## Summary of mean nearest-neighbour distance and surface energy in films that contain lead

Here we give calculated mean nearest-neighbour distance and surface energy for 8 films that contain lead. All values come from PET-OMat-S runs in UPET.

| crystal | crystal structure | film | mean nearest-neighbour distance (Å) | surface energy (J/m²) |
|---|---|---|---|---|
| Si3PbC4(11-20) | P3m1 | 6.5 Å | 1.8284 | 1.06 |
| YScPb(100) | I4/mmm | 9.0 Å | 3.1144 | 1.01 |
| Ca2Au2Pb(100) | P4/mbm | 7.9 Å | 3.0223 | 0.69 |
| Si2PbC3(11-20) | P3m1 | 9.9 Å | 1.8827 | 0.61 |
| Pb2TeS(11-20) | R-3m | 6.7 Å | 2.9086 | 0.45 |
| LiPb(110) | CsCl type | 7.6 Å | 3.0617 | 0.44 |
| Pb6SeS5(010) | C2/m | 18.9 Å | 2.8751 | 0.38 |
| CdPb3S4(11-20) | R-3m | 10.4 Å | 2.6773 | 0.32 |

In this set, the mean nearest-neighbour distance is largest for YScPb(100) (3.1144 Å) and smallest for Si3PbC4(11-20) (1.8284 Å). For these crystals, knowing the surface energy says little about the mean nearest-neighbour distance.